# Sheets that contain oxygen: band gap and ionisation energy

For 12 sheets that contain oxygen, the band gap and ionisation energy were calculated with HSE06@PBE using GPAW. The results are given in the table. All crystal structures were relaxed beforehand with PBEsol.

| crystal | band gap (eV) | ionisation energy (eV) |
|---|---|---|
| HfO2 | 6.824 | 9.11 |
| SnSO4 | 5.516 | 8.77 |
| Hf2SnO6 | 5.228 | 9.30 |
| HfSnO3 | 4.658 | 6.19 |
| SnO2 | 4.386 | 9.70 |
| Mg2H2O3 | 4.229 | 5.11 |
| CdH2O2 | 3.864 | 5.69 |
| ZnTeO4 | 3.794 | 9.58 |
| GeO | 3.655 | 6.34 |
| ZnSeO4 | 3.374 | 9.41 |
| Zn2In2O5 | 2.901 | 9.39 |
| PdSeO3 | 2.749 | 6.45 |

The data give no indication of a systematic dependence of the ionisation energy on the band gap. HfO2 has the largest band gap of all entries, 6.824 eV, while PdSeO3 has the smallest band gap, 2.749 eV. The mean band gap is 5.570 eV over the 3 entries that contain hafnium and 3.830 eV over all other entries. For CdH2O2 and ZnTeO4, the band gap differs only slightly (3.864 eV against 3.794 eV), whereas the ionisation energy differs considerably (5.69 eV against 9.58 eV).